Minimum direct gaps across crystals of space group Cm, computed values

For 13 crystals of space group Cm we computed the minimum direct gaps with HSE06+D3(BJ) in VASP, and the results are collected in the table. Before these calculations, the structures had already been relaxed with r2SCAN+D3(BJ). We list the mean atomic mass as well, but it is fixed by the formula and not computed in these runs.

\begin{tabular}{lrr}
\hline
crystal & minimum direct gap (eV) & mean atomic mass (u) \\
\hline
GeSnBi4Se8 & 0.22 & 118.5 \\
AsP5 & 0.74 & 38.3 \\
SbP5 & 0.83 & 46.1 \\
BiP5 & 0.88 & 60.6 \\
In5BiTe9 & 0.91 & 128.8 \\
AlIn7Te8 & 1.17 & 115.7 \\
AlIn7Se8 & 1.36 & 91.4 \\
ZrSn3S8 & 1.63 & 58.7 \\
GaIn3S4 & 1.75 & 67.8 \\
In5BiSe9 & 1.84 & 99.6 \\
AlIn7S8 & 1.92 & 68.0 \\
WMoS4 & 2.18 & 68.0 \\
In5BiS9 & 2.58 & 71.4 \\
\hline
\end{tabular}

In5BiS9 has the largest minimum direct gap in the table, at 2.58 eV, and GeSnBi4Se8 has the smallest minimum direct gap, at 0.22 eV. In this table the mean atomic mass and the minimum direct gap show no clear relation to each other. Along the series AlIn7S8 1.92 eV, AlIn7Se8 1.36 eV, AlIn7Te8 1.17 eV, only one element changes, moving down a group of the periodic table, and the minimum direct gap falls at each step.